### Crystals of three elements: formation energy and mean nearest-neighbour distance

For this exercise, 15 crystals of three elements were calculated with MACE-MPA-0 in MACE 0.3.16, and the table gives their formation energy and mean nearest-neighbour distance.

| crystal | structure | formation energy (eV/atom) | mean nearest-neighbour distance (Å) |
|---|---|---|---|
| SiGeO4 | Cc | -2.37 | 1.652 |
| Na2Si2O5 | I4_1/a | -2.61 | 1.786 |
| GaAlN2 | P4/mmm | -0.60 | 2.082 |
| Ta3Nb2N5 | Amm2 | -1.09 | 2.218 |
| Mg3Zn5S8 | Pm | -1.04 | 2.377 |
| LaAl2B | P6_222 | -0.20 | 2.427 |
| YCo4Si | P-6m2 | -0.37 | 2.454 |
| Ta3Nb4P7 | C2/m | -0.64 | 2.471 |
| Zr2CoP | P2_1/m | -0.95 | 2.501 |
| CoNi6Sn | P4/mmm | -0.06 | 2.510 |
| Cr2AlGe | P6_3/mmc | 0.17 | 2.585 |
| Ga3Sb4As7 | R3m | -0.07 | 2.601 |
| In2CdSe4 | Aem2 | -0.58 | 2.624 |
| Sn4Se3S5 | R3m | -0.38 | 2.636 |
| CdSnTe3 | R3m | -0.20 | 3.024 |

The formation energy ranges from -2.61 eV/atom for Na2Si2O5 up to 0.17 eV/atom for Cr2AlGe. Crystals with a higher formation energy mostly have a larger mean nearest-neighbour distance as well. Not every pair follows this. Although CoNi6Sn has a higher formation energy than Sn4Se3S5 (-0.06 eV/atom against -0.38 eV/atom), its mean nearest-neighbour distance is smaller (2.510 Å against 2.636 Å). Splitting the table helps: the 3 crystals that contain silicon average -1.78 eV/atom in formation energy, while the others average -0.47 eV/atom.